### Crystals that contain indium: effective electron mass, density, mean nearest-neighbour distance and band gap

VASP was used with r2SCAN to calculate the effective electron mass, density, mean nearest-neighbour distance and band gap of the 8 crystals that contain indium tabulated below.

```
crystal        structure  electron mass (mₑ)  density (g/cm³)  mean nearest-neighbour distance (Å)  band gap (eV)
GaIn5As3P3          P3m1               0.045            5.090                                 2.55           0.37
AlGa2In3Sb6           P1               0.029            5.367                                 2.70           0.39
Sc6AlGa2InN10       Amm2               0.313            5.223                                 2.15           0.74
Ga5InAs5P             P1               0.057            5.188                                 2.44           0.80
InF            rock salt               0.191            5.401                                 2.74           1.11
Ga5InN6               R3               0.154            6.274                                 1.97           1.75
LiInSe2           Pna2_1               0.261            4.404                                 2.56           2.19
InCl3               R-3c               0.464            3.718                                 2.54           2.64
```

Of the crystals listed, AlGa2In3Sb6 has the smallest effective electron mass (0.029 mₑ) and InCl3 the largest (0.464 mₑ). As a rule, though not without exception, a larger effective electron mass is accompanied by a larger band gap in this set. One counter-example is Sc6AlGa2InN10, whose effective electron mass of 0.313 mₑ is larger than the 0.154 mₑ of Ga5InN6. Even so, its band gap is smaller, at 0.74 eV compared with 1.75 eV. The mean effective electron mass is 0.120 mₑ for the 5 crystals that contain gallium and 0.305 mₑ for those that do not.